# Point defects in crystals that contain zirconium: maximum atomic spin moment and gap between filled and empty levels

For 12 point defects in crystals that contain zirconium I computed the maximum atomic spin moment and gap between filled and empty levels with PBEsol in GPAW 26.7.0, and the results are collected in the table below. These calculations start from structures that had already been relaxed with PBE.

| crystal | crystal structure | defect | max. spin moment of an atom (μB) | gap between filled and empty levels (eV) |
|---|---|---|---|---|
| ZrCd2O4 | spinel | Zr vacancy, cell of 27 atoms | 0.468 | 0.000 |
| ZrO2 | C2/m | 25% Y | 0.162 | 0.000 |
| ZrHfGe2O8 | I-4 | Ga-doped, cell of 24 atoms | 0.070 | 0.000 |
| Ba2ZrTiO6 | P4mm | 16.7% N | 0.263 | 0.000 |
| ZrHf2TiO8 | P-42m | N-doped, cell of 24 atoms | 0.180 | 0.000 |
| Li2ZrWO6 | R3 | 16.7% N | 0.252 | 0.000 |
| Zr3HfO8 | Immm | V-doped, cell of 24 atoms | 0.985 | 0.000 |
| Zr3GeO8 | I-42m | Zr vacancy (4-fold site), cell of 23 atoms | 0.411 | 0.040 |
| ZrHfO4 | P-4m2 | Hf vacancy, cell of 23 atoms | 0.411 | 0.045 |
| Ba2ZrHfO6 | P4/mmm | P-doped, cell of 30 atoms | 0.251 | 0.086 |
| ZrHfSi2O8 | I-4m2 | 12.5% N | 0.277 | 0.221 |
| Zr3Ge3N8 | R3 | C-doped, cell of 28 atoms | 0.257 | 0.576 |

Sorting by gap between filled and empty levels tells little about the maximum atomic spin moment here, as the two do not appear to be related. Looking at the maximum atomic spin moment, the extremes are V-doped Zr3HfO8 at 0.985 μB and Ga-doped ZrHfGe2O8 at 0.070 μB.